A table of defect formation energy, maximum gap near the Fermi level and maximum shift of a host atom for lithium interstitials

Below are the defect formation energy, maximum gap near the Fermi level and maximum shift of a host atom of 9 lithium interstitials. They come from r2SCAN calculations in the unnamed plane-wave code.

```
crystal  crystal structure                                                                    defect  defect formation energy (eV)  max. gap near the Fermi level (eV)  max. shift of a host atom (Å)
AlN               wurtzite                                         Li interstitial, cell of 49 atoms                          4.38                               4.832                           0.14
KMgF3     cubic perovskite                                         Li interstitial, cell of 41 atoms                          3.80                               8.210                           0.36
CaO                 I4/mmm  Li interstitial, +3% biaxial strain in the (001) plane, cell of 33 atoms                          2.72                               4.089                           0.25
Na3ClO               Pm-3m                                         Li interstitial, cell of 41 atoms                          2.14                               2.559                           0.48
Ga3AsP2                 Cm                                         Li interstitial, cell of 37 atoms                          0.68                               1.729                           0.07
Ba2MgP2               Ibam                                         Li interstitial, cell of 31 atoms                          0.63                               1.179                           0.34
In2O3                 Pbcn                                         Li interstitial, cell of 41 atoms                          0.36                               1.511                           0.41
SiGeO4              C222_1                                         Li interstitial, cell of 25 atoms                          0.03                               4.726                           0.21
ZnO               P4_2/mnm  Li interstitial, +3% biaxial strain in the (001) plane, cell of 33 atoms                         -0.52                               1.010                           0.29
```

The Li interstitial in AlN has the highest defect formation energy, 4.38 eV. The Li interstitial in ZnO has the lowest defect formation energy, -0.52 eV. In most cases, a higher defect formation energy goes with a larger maximum gap near the Fermi level. The Li interstitial in Ga3AsP2 and the Li interstitial in SiGeO4 go against this trend. The defect formation energy of the Li interstitial in Ga3AsP2 is higher (0.68 eV against 0.03 eV). Yet its maximum gap near the Fermi level is smaller: 1.729 eV against 4.726 eV. All defects are neutral. Their energies refer to atoms exchanged with the pure elements.